## Crystals that contain mercury: volume per atom and Debye temperature

The volume per atom and Debye temperature given here for 14 crystals that contain mercury are computed values. They come from PBE calculations carried out with the unnamed plane-wave code. The mean atomic mass is derived from the formula of each crystal. It is not an output of the calculations.

```
crystal      structure  volume per atom (Å³)  elastic Debye temperature (K)  mean atomic mass (u)
Ga2HgS4            I-4                23.693                         244.56                    67
ZnHg2S3           Imm2                24.395                         204.71                    94
Zn3HgTe2SeS         Cm                27.178                         209.41                    95
Cd2HgSe2S        I-4m2                28.748                         174.91                   103
NaSc2HgTe4      P4/mmm                27.849                         205.90                   103
ZnHg2TeS2         Imm2                27.499                         182.53                   110
CdHg3SeS3         Amm2                27.578                         168.58                   111
ZnHg2Se3            C2                27.243                         123.39                   117
Sr3CaHg2Sn2      P-4m2                32.038                         204.95                   118
ZnHg3Se4         P-43m                28.728                         164.27                   123
CdHgTeSe          P3m1                33.295                         147.42                   130
ZnHg2Te3            C2                31.846                         124.34                   142
CdHg2Te3          P3m1                36.635                         138.35                   149
HgTe            P3_221                33.746                          98.13                   164
```

Mean atomic mass and Debye temperature tend to move in opposite directions. Where the mean atomic mass is higher, the Debye temperature is usually lower. An example against the trend is Sr3CaHg2Sn2. Its mean atomic mass of 118 u exceeds the 103 u of Cd2HgSe2S. Its Debye temperature of 204.95 K is nonetheless higher than that of Cd2HgSe2S, which is 174.91 K. 6 crystals in the table contain sulfur. Their mean Debye temperature is 197.45 K. The remaining crystals average 150.84 K.